**Calculated elastic constant C13, elastic constant C11 and maximum zone-centre phonon frequency without LO shift of crystals that contain mercury**

The elastic constant C13, elastic constant C11 and maximum zone-centre phonon frequency without LO shift of 18 crystals that contain mercury are listed in the table below. All values were calculated with r2SCAN in GPAW 26.7.0.

| crystal | structure | C13 (GPa) | C11 (GPa) | max. phonon at Γ, no LO shift (cm⁻¹) |
|---|---|---|---|---|
| ZnHgS2 | P6_3mc | 48 | 91 | 337 |
| Zn3HgSeS3 | P3m1 | 44 | 102 | 336 |
| Zn3HgSe2S2 | P3m1 | 42 | 99 | 335 |
| Zn2Hg2SeS3 | P3m1 | 44 | 84 | 328 |
| ZnCdHgS3 | P3m1 | 46 | 90 | 326 |
| Zn2HgTe2S | P3m1 | 33 | 74 | 302 |
| Cd3HgSeS3 | P3m1 | 43 | 80 | 292 |
| HgS | P6_3mc | 43 | 78 | 282 |
| Hg3TeS2 | P3m1 | 36 | 71 | 267 |
| Cd2HgTe2S | P3m1 | 31 | 68 | 259 |
| Zn3HgSe4 | P3m1 | 38 | 90 | 234 |
| ZnHgSe2 | P6_3mc | 39 | 78 | 229 |
| ZnCdHgSe3 | P3m1 | 39 | 78 | 216 |
| GaCuHg2Te4 | I-4 | 39 | 63 | 204 |
| ZnCdHgTe3 | P3m1 | 28 | 67 | 175 |
| HgZnTe2 | P3m1 | 26 | 66 | 170 |
| Hg2TeSe | R3m | 31 | 66 | 159 |
| HgCdTe2 | P3m1 | 26 | 60 | 138 |

Values of the maximum zone-centre phonon frequency without LO shift range from 138 cm⁻¹ for HgCdTe2 to 337 cm⁻¹ for ZnHgS2. A broad positive relation between elastic constant C11 and maximum zone-centre phonon frequency without LO shift is seen: the crystals with a higher elastic constant C11 mostly show a higher maximum zone-centre phonon frequency without LO shift. Counter to the trend, Zn3HgSe4 shows a maximum zone-centre phonon frequency without LO shift of 234 cm⁻¹, which is lower than the 302 cm⁻¹ found for Zn2HgTe2S, even though Zn3HgSe4 has the higher elastic constant C11 (90 GPa against 74 GPa).